The following table summarises the elastic constant C12, elastic constant C13 and shear modulus of 12 crystals that contain nitrogen, each calculated with PET-MAD-S 1.6 as implemented in UPET 0.3.1.

<table>
<tr><th>crystal</th><th>C12 (GPa)</th><th>C13 (GPa)</th><th>shear modulus (GPa)</th></tr>
<tr><td>RbN3 (P4/mmm)</td><td>8.18</td><td>12.8</td><td>7.2</td></tr>
<tr><td>LaCuNCl (R3m)</td><td>48.55</td><td>44.1</td><td>11.5</td></tr>
<tr><td>ThNCl (P4/nmm)</td><td>61.95</td><td>52.9</td><td>45.0</td></tr>
<tr><td>ScAlN2 (R-3m)</td><td>110.88</td><td>73.3</td><td>172.1</td></tr>
<tr><td>GaAlN2 (P3m1)</td><td>125.54</td><td>96.0</td><td>118.0</td></tr>
<tr><td>Zr2WMoN4 (P-6m2)</td><td>288.76</td><td>105.8</td><td>25.4</td></tr>
<tr><td>Si3N4 (P31c)</td><td>134.44</td><td>122.3</td><td>137.8</td></tr>
<tr><td>TaNbCN (P321)</td><td>217.12</td><td>136.7</td><td>156.7</td></tr>
<tr><td>Zr6CN5 (P-3m1)</td><td>110.37</td><td>137.1</td><td>140.3</td></tr>
<tr><td>ScAl5Ga2N8 (P-42m)</td><td>147.70</td><td>147.8</td><td>106.5</td></tr>
<tr><td>ZrNbN2 (P3m1)</td><td>143.46</td><td>186.2</td><td>102.5</td></tr>
<tr><td>ZrNb4C2N3 (R-3m)</td><td>156.88</td><td>187.9</td><td>122.8</td></tr>
</table>

Of all entries, ZrNb4C2N3 shows the highest elastic constant C13, at 187.9 GPa, while RbN3 shows the lowest elastic constant C13, at 12.8 GPa. Looking down the table, one sees that the elastic constant C12 mostly follows the elastic constant C13: crystals with a higher elastic constant C13 usually have a higher elastic constant C12. A comparison of ZrNbN2 with Zr2WMoN4 runs against this tendency: ZrNbN2 has a higher elastic constant C13 (186.2 GPa against 105.8 GPa), and yet its elastic constant C12, 143.46 GPa, is lower than the 288.76 GPa of Zr2WMoN4. The tendency is broken again by Zr6CN5 and GaAlN2. For Zr6CN5 we find a higher elastic constant C13 than for GaAlN2, namely 137.1 GPa against 96.0 GPa, and yet an elastic constant C12 of 110.37 GPa, which is lower than the 125.54 GPa found for GaAlN2.